**Volume per atom and density of crystals that contain indium**

The 14 crystals that contain indium in the table are listed with their volume per atom and density. These were obtained from calculations with rVV10 in the unnamed plane-wave code. The mean atomic mass comes from the formula alone, not from the calculations.

```
crystal,structure,mean atomic mass (u),volume per atom (Å³),density (g/cm³)
Al5InSbN5,P3m1,36.79,14.4,4.257
AlInP2,Pmc2_1,50.94,23.6,3.580
LiInS,Pma2,51.27,22.1,3.854
NaInS,Pma2,56.62,27.8,3.383
InHgB2C2,P-3m1,60.18,13.3,7.527
InCuO,Pma2,64.79,18.3,5.885
In2NCl,P3m1,69.77,24.2,4.782
InCuS,Pma2,70.14,24.5,4.752
InCuSe,Pma2,85.78,24.6,5.790
ZnIn2P2I2,R3m,87.25,31.0,4.668
InSe,C2/m,96.90,27.9,5.767
ScInTe2Se,R3m,98.79,29.7,5.525
In8WSe6S,P3m1,100.52,29.4,5.679
InTe,P-1,121.21,33.4,6.022
```

Crystals with a higher mean atomic mass mostly have a larger volume per atom as well. An exception: InHgB2C2, with a higher mean atomic mass than AlInP2 (60.18 u against 50.94 u), has a volume per atom of 13.3 Å³, which is smaller than the 23.6 Å³ of AlInP2. The values InCuO 18.3 Å³, InCuS 24.5 Å³, InCuSe 24.6 Å³ show the volume per atom rising at every step down the group.